### Density and mean nearest-neighbour distance calculated for crystals that contain copper

This table records the calculated density and mean nearest-neighbour distance for 7 crystals that contain copper. All calculations were done with PET-MAD-S 1.6 in UPET.

```
crystal,density (g/cm³),mean nearest-neighbour distance (Å)
Cu3AsSe4 (Pmm2),5.6,2.3851
AlCuPt2 (I-4m2),14.2,2.6401
MgCu4Sn (F-43m),7.7,2.6091
Ti2CuAuSi4 (P-4m2),6.7,2.5741
In2Ni3Cu3Sb2 (Pmm2),8.6,2.5005
Nb2Al3CuRu4 (Amm2),8.5,2.5892
GaInCu2S4 (I-4),4.6,2.3246
```

The highest density in the table was found for AlCuPt2 (14.2 g/cm³), the lowest density for GaInCu2S4 (4.6 g/cm³). Across the table, the mean nearest-neighbour distance was generally larger for crystals whose density was higher. The tendency did not hold for In2Ni3Cu3Sb2 and MgCu4Sn. Although the density of In2Ni3Cu3Sb2 was higher (8.6 g/cm³, compared with 7.7 g/cm³), its mean nearest-neighbour distance came out smaller (2.5005 Å, compared with 2.6091 Å).